I ran MS2 calculations in GPAW for 13 films that contain gallium, and the table below gives the minimum direct gap and electron affinity that came out of them. Before these calculations, the structures were relaxed with PBE.

| crystal | crystal structure | film | minimum direct gap (eV) | electron affinity (eV) |
|---|---|---|---|---|
| Ga2AsP(100) | Pmn2_1 | 5.9 Å | 1.51 | 4.512 |
| AlGa2P3(010) | Imm2 | 17.5 Å | 1.98 | 4.379 |
| AlGa3As2P2(010) | Cm | 9.9 Å | 1.47 | 4.333 |
| LiGaSe2(11-20) | R3m | 8.1 Å | 1.75 | 4.270 |
| Ga4As3P(010) | Cm | 10.1 Å | 1.24 | 4.213 |
| GaN(10-10) | wurtzite | 11.2 Å | 1.61 | 4.194 |
| AlGaInP3(010) | Cm | 8.0 Å | 1.87 | 4.048 |
| GaAlP2(11-20) | P3m1 | 9.7 Å | 2.14 | 3.870 |
| GaP(11-20) | wurtzite | 7.8 Å | 2.18 | 3.770 |
| GaInAs2(11-20) | R3m | 4.2 Å | 1.89 | 3.629 |
| NaGaSe2(101) | I4/mcm | 9.9 Å | 2.44 | 3.259 |
| SrGa2H2(11-20) | P-3m1 | 4.4 Å | 0.49 | 3.119 |
| CaGa2As2(11-20) | R-3m | 4.0 Å | 1.35 | 2.984 |

In this set of crystals, knowing the electron affinity tells you little about the minimum direct gap. No crystal in the table has a minimum direct gap above that of NaGaSe2(101), which is 2.44 eV, or below that of SrGa2H2(11-20), which is 0.49 eV.